# Calculated values of gap between filled and empty levels and maximum atomic spin moment for point defects in crystals that contain sodium

For 6 point defects in crystals that contain sodium, I calculated the gap between filled and empty levels and maximum atomic spin moment with PBE as implemented in SIESTA 5.4.2. The results are collected in the following table.

<table>
<tr><th>crystal</th><th>crystal structure</th><th>defect</th><th>gap between filled and empty levels (eV)</th><th>max. spin moment of an atom (μB)</th></tr>
<tr><td>Na5MnO4</td><td>Pmn2_1</td><td>6.25% N</td><td>0.2</td><td>3.4</td></tr>
<tr><td>Ba3NaRu2O9</td><td>P6_3/mmc</td><td>La-doped, cell of 30 atoms</td><td>0.0</td><td>1.2</td></tr>
<tr><td>Na4Li2MnCl8</td><td>I4/mmm</td><td>close pair of Br dopants, cell of 30 atoms</td><td>2.6</td><td>4.5</td></tr>
<tr><td>Na2SO4</td><td>Fddd</td><td>S vacancy, cell of 27 atoms</td><td>2.0</td><td>1.5</td></tr>
<tr><td>NaAlSi2O6</td><td>C2/c</td><td>Na vacancy, cell of 39 atoms</td><td>0.0</td><td>0.2</td></tr>
<tr><td>NaS2</td><td>I-42d</td><td>Na vacancy (4-fold site), cell of 23 atoms</td><td>0.0</td><td>0.1</td></tr>
</table>

Looking at the maximum atomic spin moments and gaps between filled and empty levels together, a larger maximum atomic spin moment is mostly accompanied by a larger gap between filled and empty levels. For Na5MnO4 with 6.25% N and the S vacancy in Na2SO4, the trend is reversed: Na5MnO4 with 6.25% N has the larger maximum atomic spin moment of the two (3.4 μB and 1.5 μB), but the gap between filled and empty levels of Na5MnO4 with 6.25% N (0.2 eV) is smaller than that of the S vacancy in Na2SO4 (2.0 eV).